**Calculated maximum atomic spin moment and degree of spin polarisation near the Fermi level of crystals that contain cobalt**

For 11 crystals that contain cobalt, the table gives the maximum atomic spin moment and degree of spin polarisation near the Fermi level as calculated with r2SCAN in VASP. Before these calculations, the structures were relaxed with PBEsol. Only the mean atomic mass comes from the formula. It is not an outcome of the calculations.

```
crystal     structure  max. spin moment of an atom (μB)  degree of spin polarisation (%)  mean atomic mass (u)
CoPt        CsCl type                               2.2                            79.98                 127.0
CoNi2Cu2         R-3m                               1.9                            64.12                  60.7
MnFeCo3Pt3       P4mm                               3.6                            56.33                 109.1
Al2Co5           R-3m                               2.0                            55.70                  49.8
ZnCo3NiCu3      P-6m2                               1.8                            51.05                  61.4
Co2Cu           P-3m1                               1.8                            50.41                  60.5
CoCu          WC type                               1.8                            46.38                  61.2
Mn3Co3Sn2        P4mm                               3.2                            46.26                  72.4
Co2NiIr        P2_1/m                               2.0                            43.52                  92.2
MnFeCo2Pt4       Pmm2                               3.9                            38.97                 126.1
CoAg2        fluorite                               2.0                            18.05                  91.6
```

As a tendency, the mean atomic mass is higher in those crystals whose maximum atomic spin moment is larger. The tendency does not hold for Al2Co5 and ZnCo3NiCu3. Although Al2Co5 has a larger maximum atomic spin moment (2.0 μB, compared with 1.8 μB), its mean atomic mass is lower: 49.8 u against 61.4 u. A mean maximum atomic spin moment of 3.6 μB is found for the 3 crystals that contain manganese, compared with 1.9 μB for the rest.